Calculations with revPBE in GPAW 26.7.0 supply the band gap and volume per atom of the 11 crystals that contain tellurium gathered in the following table. Unlike the other columns, the mean atomic mass comes from the formula, not from the calculations.

\begin{tabular}{lrrrr}
\hline
crystal & structure & mean atomic mass (u) & band gap (eV) & volume per atom (Å³) \\
\hline
LiInTe2 & P-4m2 & 94 & 0.85 & 34.99 \\
MgSnTe2 & P4/mmm & 100 & 0.00 & 30.54 \\
Cd2TeSe & P-4m2 & 108 & 0.47 & 33.65 \\
ZnCdTe2 & P-4m2 & 108 & 0.75 & 33.52 \\
YTe & rock salt & 108 & 0.00 & 29.78 \\
YTe & zinc blende & 108 & 0.00 & 41.15 \\
YTe & WC type & 108 & 0.00 & 30.06 \\
ZrTe & NiAs type & 109 & 0.00 & 24.28 \\
Sn2TeSe & R-3m & 111 & 0.00 & 30.82 \\
SnPbTeSe & R3m & 133 & 0.45 & 32.58 \\
Pb2TeSe & P3m1 & 155 & 1.29 & 42.48 \\
\hline
\end{tabular}

Of the crystals listed, Pb2TeSe has the largest volume per atom, 42.48 Å³, and ZrTe the smallest, 24.28 Å³. In general, a larger volume per atom goes together with a larger band gap, though not in every case. An exception appears with YTe (zinc blende) and SnPbTeSe. Although YTe (zinc blende) has the larger volume per atom (41.15 Å³ against 32.58 Å³), its band gap of 0.00 eV is smaller than the 0.45 eV of SnPbTeSe.